Data brief: minimum direct gaps of crystals of space group R3m

The table lists the minimum direct gaps of 10 crystals of space group R3m, calculated with HSE06@PBE in GPAW. All structures were relaxed with PBEsol before these calculations. Mean atomic masses are taken from the formulae, not from the calculations.

```
crystal       minimum direct gap (eV)  mean atomic mass (u)
MgAlGa3CdSe8                      1.5                 71.76
SnPbTeS                           0.2                121.39
MgAlGa3CdS8                       2.5                 44.95
ZnBeS2                            4.5                 34.63
BaSrBrN                           2.6                 79.72
ZrSnO3                            3.7                 51.59
MgAlGa3CdO8                       4.2                 35.78
BaZnTeSe                          1.7                102.32
AlTlAsP                           0.8                 84.31
AlBBiAs                           0.9                 80.42
```

Where the minimum direct gap is larger, the mean atomic mass is mostly lower. Compare BaZnTeSe with AlBBiAs: the minimum direct gap is 1.7 eV against 0.9 eV, so larger for BaZnTeSe, while the mean atomic mass of BaZnTeSe is higher, 102.32 u against 80.42 u.

Of all the entries, ZnBeS2 has the largest minimum direct gap, at 4.5 eV. The smallest minimum direct gap, 0.2 eV, is found for SnPbTeS. Along the series MgAlGa3CdO8 4.2 eV, MgAlGa3CdS8 2.5 eV, MgAlGa3CdSe8 1.5 eV, where one element moves down its group, the minimum direct gap falls at every step.